Listed are 11 crystals that contain zinc with their minimum optical phonon frequency, bulk modulus, mean nearest-neighbour distance and elastic constant C44, as calculated with MACE-MPA-0+D3(BJ) in MACE 0.3.16.

```
crystal,structure,min. optical phonon at Γ (cm⁻¹),bulk modulus (GPa),mean nearest-neighbour distance (Å),C44 (GPa)
ZnSnSe2,R3m,30,29,2.5500,6
CsZnCl3,cubic perovskite,38,41,2.7041,23
MgZnCd2Te4,P3m1,20,42,2.7547,10
Zn3Hg3Te5Se,P3m1,18,47,2.6756,13
MgZnSe2,P3m1,47,55,2.4941,15
MgZnSe2,P6_3mc,33,56,2.4879,16
Mg2Zn4Se5S,P3m1,29,60,2.4533,17
MgZnCd2S4,P3m1,28,60,2.4358,12
HfZnO3,R3c,41,126,1.9993,78
MgZn5O6,P31m,97,139,1.9821,35
La2ZnO4,I4/mmm,36,145,2.1378,48
```

The highest elastic constant C44 is found for HfZnO3 and the lowest elastic constant C44 for ZnSnSe2, at 78 GPa and 6 GPa. In most cases, the bulk modulus increases as the elastic constant C44 does. Against this tendency, CsZnCl3 has a higher elastic constant C44 than MgZnCd2S4 (23 GPa against 12 GPa) and still a lower bulk modulus (41 GPa against 60 GPa). The 3 crystals that contain oxygen have a mean elastic constant C44 of 54 GPa, the others one of 14 GPa.